**Exercise: effective electron mass and effective hole mass of crystals that contain boron**

The effective electron mass and effective hole mass of 8 crystals that contain boron are given below. These values come from calculations with PBEsol in CP2K 2026.2. The geometries used here come from an earlier relaxation with PBE. Note on the mass column: it comes from the formula alone, not from the calculations. Calculations of this kind do not tell us whether all of these crystals can be made. Some of them exist only on paper.

```
crystal,structure,electron mass (mₑ),mean atomic mass (u),hole mass (mₑ)
B3P2N,Cmc2_1,0.362,18.06,0.550
Al3Ga2BN6,P3m1,0.284,26.27,0.651
Y2Al3BN6,P3m1,0.246,29.47,0.889
B6P5N,P31m,0.330,19.48,0.385
BaSrLi8B4O12,Cmmm,0.633,19.83,2.334
ScAlB2N4,P-42m,0.540,18.70,1.489
B3PN2,Cmc2_1,0.384,15.24,0.714
SrLi8MgB4O12,P2/m,0.582,15.49,5.425
```

Look at the column for the effective electron mass. Its largest entry, 0.633 mₑ, is that of BaSrLi8B4O12. Its smallest entry, 0.246 mₑ, is that of Y2Al3BN6. A tendency appears when we sort by the effective hole mass. As the effective hole mass becomes larger, the effective electron mass mostly becomes larger. An exception to the trend: Y2Al3BN6 has a larger effective hole mass than B3P2N (0.889 mₑ against 0.550 mₑ), but a smaller effective electron mass (0.246 mₑ against 0.362 mₑ).